For 6 crystals that contain strontium, the densities of states at the Fermi level were calculated in SIESTA at the LDA level and are listed below. All geometries come from an earlier relaxation with PBEsol. The mean atomic mass is not a calculated result. It follows directly from the formula.

```json
[
  {"crystal": "BaSrV2O6", "structure": "P4/mmm", "mean atomic mass (u)": 42.28, "DOS at the Fermi level (states/eV per atom)": 0.34},
  {"crystal": "Sr2ZrNbO6", "structure": "P4/mmm", "mean atomic mass (u)": 45.54, "DOS at the Fermi level (states/eV per atom)": 0.20},
  {"crystal": "Sr2ZrRuO6", "structure": "P4/mmm", "mean atomic mass (u)": 46.35, "DOS at the Fermi level (states/eV per atom)": 0.51},
  {"crystal": "BaSrTa2O6", "structure": "P4/mmm", "mean atomic mass (u)": 68.28, "DOS at the Fermi level (states/eV per atom)": 0.23},
  {"crystal": "BaSrW2O6", "structure": "P4/mmm", "mean atomic mass (u)": 68.86, "DOS at the Fermi level (states/eV per atom)": 0.31},
  {"crystal": "SrNiCuAs2", "structure": "I-4m2", "mean atomic mass (u)": 71.94, "DOS at the Fermi level (states/eV per atom)": 0.38}
]
```

At the top of the density of states at the Fermi level range sits Sr2ZrRuO6 with 0.51 states/eV per atom. At the bottom is Sr2ZrNbO6 with 0.20 states/eV per atom. Sorting by density of states at the Fermi level does not bring the mean atomic masses into any recognisable pattern.